I calculated the lattice parameter a and density of 8 crystals with the rock-salt structure with PBEsol in GPAW, and the results are in the table below. Unlike the other columns, the mean atomic mass was not calculated but taken from the formula.

| crystal | mean atomic mass (u) | a (Å) | density (g/cm³) |
|---|---|---|---|
| CsH | 66.96 | 6.25 | 3.64 |
| ZrS | 61.64 | 5.16 | 5.96 |
| ZrC | 51.62 | 4.66 | 6.76 |
| HfC | 95.25 | 4.62 | 12.87 |
| NbC | 52.46 | 4.44 | 7.96 |
| TiC | 29.94 | 4.30 | 5.01 |
| CoO | 37.47 | 4.18 | 6.82 |
| LiH | 3.97 | 3.98 | 0.83 |

On the whole, the mean atomic mass tends to be higher where the lattice parameter a is larger. This does not hold for ZrS and HfC. Although ZrS has a larger lattice parameter a, 5.16 Å against 4.62 Å, its mean atomic mass of 61.64 u is lower than the 95.25 u of HfC. Although ZrC and HfC are close in lattice parameter a (4.66 Å against 4.62 Å), their mean atomic masses are well apart, at 51.62 u and 95.25 u. CsH has the largest lattice parameter a in the table, 6.25 Å, and LiH the smallest, 3.98 Å. No uniform trend of the lattice parameter a accompanies the steps down the group in TiC 4.30 Å, ZrC 4.66 Å, HfC 4.62 Å.